## Results for crystals of space group P-6m2: density, maximum zone-centre phonon frequency without LO shift and minimum optical phonon frequency

The table below lists the density, maximum zone-centre phonon frequency without LO shift and minimum optical phonon frequency of 13 crystals of space group P-6m2, calculated with LDA in SIESTA. The mean atomic mass is determined by the formula and does not depend on the calculations.

| crystal | density (g/cm³) | mean atomic mass (u) | max. phonon at Γ, no LO shift (cm⁻¹) | min. optical phonon at Γ (cm⁻¹) |
|---|---|---|---|---|
| Mn2TeSe | 7.032 | 79.1 | 195.7 | 114 |
| K2ZnCdAs2 | 4.253 | 67.6 | 245.8 | 13 |
| ZnPbS2 | 5.551 | 84.2 | 296.2 | −107 |
| ZnHgS2 | 6.349 | 82.5 | 304.1 | −170 |
| NbWSe4 | 8.070 | 98.8 | 313.1 | 27 |
| MoTeSe | 7.634 | 100.8 | 335.7 | 30 |
| WPI | 9.631 | 113.9 | 344.4 | 39 |
| TaWS4 | 7.760 | 82.2 | 424.1 | 32 |
| CrMoS4 | 4.797 | 46.0 | 506.6 | 43 |
| ZnSiN2 | 4.548 | 30.4 | 754.8 | −235 |
| SiSnN2 | 5.181 | 43.7 | 803.1 | −405 |
| BSbN2 | 5.633 | 40.1 | 837.6 | −431 |
| InBC | 6.495 | 45.9 | 1004.1 | −124 |

- On the whole, the density is higher where the mean atomic mass is higher.
- K2ZnCdAs2 and BSbN2 go against this tendency. The mean atomic mass is higher for K2ZnCdAs2 (67.6 u) than for BSbN2 (40.1 u), whereas the density of K2ZnCdAs2, 4.253 g/cm³, is lower than that of BSbN2, 5.633 g/cm³.
- The heavier atoms of K2ZnCdAs2 would on their own raise its density, but they take up more room than those of BSbN2, at 26.410 Å³ per atom compared with 11.835 Å³. As density is mean atomic mass over volume per atom, the larger volume decides the outcome.
- ZnPbS2 likewise does not follow the trend when set against Mn2TeSe. Its mean atomic mass is higher (84.2 u versus 79.1 u), whereas its density is lower (5.551 g/cm³ versus 7.032 g/cm³).
- Although the atoms of ZnPbS2 are heavier, it is the less dense of the two because they take up more room: a volume per atom of 25.181 Å³ against 18.680 Å³ for Mn2TeSe. Since density is the mean atomic mass divided by the volume per atom, this accounts for the difference.
- For the 3 crystals that contain tungsten, the mean density comes to 8.487 g/cm³. For all other crystals it is 5.747 g/cm³.
- The highest density here is that of WPI, 9.631 g/cm³, and the lowest is found for K2ZnCdAs2, 4.253 g/cm³.

Bear in mind that volumes from LDA are typically a little too small, which makes the densities slightly too high. The phonon table lists imaginary frequencies as negative numbers. If you find one, the structure as it stands is not stable.